Each row gives one of 18 films that contain gold. The columns hold the minimum direct gap, mean nearest-neighbour distance, ionisation energy and electron affinity, as calculated with PBEsol in GPAW.

```
crystal            crystal structure                     film  minimum direct gap (eV)  mean nearest-neighbour distance (Å)  ionisation energy (eV)  electron affinity (eV)
RbAuS(100)                         –  10 Å, Au at the surface                     1.87                               2.6465                    4.22                   2.356
In3Au2I5(001)                      –  12 Å, Au at the surface                     1.21                               2.9013                    5.48                   4.412
K3AuGe4(100)                    Pmmn                   16.4 Å                     0.29                               2.7991                    3.06                   2.842
Au2S3(010)                      Fdd2                   10.6 Å                     0.34                               2.3314                    5.21                   4.917
InAuSe2(11-20)                   R3m                    8.6 Å                     1.14                               2.5224                    5.45                   4.433
GaAuTe2(11-20)                   R3m                    8.9 Å                     0.64                               2.6224                    4.90                   4.386
AuGe2SbTe5(11-20)               P3m1                    4.2 Å                     0.47                               2.6904                    4.34                   3.923
KAuCl2(001)                        –  12 Å, Au at the surface                     1.42                               2.6722                    6.70                   6.005
GaAuTeSe(11-20)                  R3m                    4.3 Å                     1.64                               2.4862                    5.46                   3.825
RbIn3Au2Te6(101)                   –   8 Å, Au at the surface                     1.33                               2.7651                    5.25                   4.066
Li3AuS2(010)                    Ibam                   16.9 Å                     1.96                               2.3907                    4.08                   2.119
LuAuSn(110)             half-Heusler                    4.6 Å                     0.32                               2.7501                    3.89                   3.653
CsAuBr3(100)                  I4/mmm                   15.3 Å                     0.88                               2.7354                    6.12                   5.240
AgAuSe2(010)                       –   8 Å, Ag at the surface                     0.26                               2.4851                    4.54                   4.364
MgTiAu2Ge2(11-20)                R3m                    4.3 Å                     0.25                               2.5173                    4.58                   4.353
LiAuTe4(010)                    P2/c                    4.4 Å                     1.03                               2.6075                    5.03                   4.153
YAuSn(110)              half-Heusler                    4.7 Å                     0.39                               2.7730                    3.91                   3.526
Li2AlAuAs2(11-20)                R3m                    4.3 Å                     1.80                               2.5031                    4.62                   2.848
```

A higher ionisation energy usually goes with a larger electron affinity here. This is a tendency, not a strict rule. GaAuTeSe(11-20) has a higher ionisation energy than GaAuTe2(11-20), at 5.46 eV against 4.90 eV. Yet its electron affinity is smaller, at 3.825 eV against 4.386 eV. The 3 crystals that contain germanium have a mean ionisation energy of 3.99 eV. The others have a mean of 4.99 eV. Of all entries, KAuCl2(001) shows the highest ionisation energy (6.70 eV). The lowest ionisation energy belongs to K3AuGe4(100) (3.06 eV).